For 9 crystals that contain titanium, the band gap and density were calculated with LDA+U using VASP 6.6.1, and the results are given below.

| crystal | structure | band gap (eV) | density (g/cm³) |
|---|---|---|---|
| Sc2Ti2O7 | C2/m | 3.793 | 3.478 |
| ZrTi3O8 | C222 | 2.508 | 4.161 |
| TiO2 | P4_2/mnm | 2.252 | 4.209 |
| Sc2Ti2Se7 | C2/m | 0.403 | 4.292 |
| ZrTiO4 | I-4m2 | 2.552 | 4.426 |
| TiO2 | fluorite | 1.813 | 4.815 |
| LaTi2O6 | I-42m | 0.000 | 4.851 |
| LaTiSnO6 | I-4 | 0.000 | 5.564 |
| LiTiTe2 | P-3m1 | 0.000 | 5.709 |

Band gap and density tended to move in opposite directions: where the band gap was larger, the density was mostly lower. ZrTiO4 was an exception when compared with TiO2 (P4_2/mnm). Its band gap was larger, 2.552 eV against 2.252 eV, and yet its density was higher, 4.426 g/cm³ against 4.209 g/cm³.